Table of density and Poisson's ratio for crystals of space group P-4m2 that contain nitrogen

Using VASP with r2SCAN, we calculated the density and Poisson's ratio of 11 crystals of space group P-4m2 that contain nitrogen. The table summarises these values.

| crystal | density (g/cm³) | Poisson's ratio |
|---|---|---|
| ScInN2 | 5.2 | 0.3501 |
| Sc2AlInN4 | 4.4 | 0.3482 |
| Y2AlInN4 | 5.2 | 0.3399 |
| CsYCdN2 | 4.8 | 0.3369 |
| KYCdN2 | 4.0 | 0.2972 |
| InAlN2 | 5.5 | 0.2886 |
| Al2GaInN4 | 5.2 | 0.2750 |
| Al2PN | 2.8 | 0.2702 |
| AlInB2N4 | 5.0 | 0.2561 |
| GaAlN2 | 4.7 | 0.2537 |
| GaBN2 | 5.3 | 0.2222 |

The density does not follow the Poisson's ratio in any clear way across this table. The highest Poisson's ratio in the table belongs to ScInN2 (0.3501). The lowest Poisson's ratio belongs to GaBN2 (0.2222).